This table holds calculated densities of states near the Fermi level for 9 crystals of space group P-6m2. The method is PBE, and the program is SIESTA. All structures were first relaxed with LDA. The calculations here then started from them. Unlike the other columns, the mean atomic mass is taken from the formula alone.

```
crystal,mean atomic mass (u),DOS within 0.2 eV of the Fermi level (states/eV per atom)
MgSc7,42.4,1.878
TiMoN2,43.0,0.564
Ti2Nb3N5,44.4,0.483
Nb3Cr2N5,45.3,0.419
Ti4CdSnC2,55.8,0.380
Zr2Nb3N5,53.1,0.360
Hf2Nb3N5,70.6,0.343
Ag3Ge,99.1,0.272
ZrHfN2,74.4,0.250
```

Crystals with a higher density of states near the Fermi level mostly have a lower mean atomic mass. Ti4CdSnC2 and Zr2Nb3N5 go against this. Ti4CdSnC2 has the higher density of states near the Fermi level, 0.380 states/eV per atom to 0.360 states/eV per atom, while its mean atomic mass of 55.8 u is higher than the 53.1 u of Zr2Nb3N5. If we group by whether the crystals contain nitrogen, the 6 that do average 0.403 states/eV per atom in density of states near the Fermi level, and the others 0.843 states/eV per atom. Down one group of the periodic table: Ti2Nb3N5 0.483 states/eV per atom, Zr2Nb3N5 0.360 states/eV per atom, Hf2Nb3N5 0.343 states/eV per atom. The density of states near the Fermi level goes down at each step.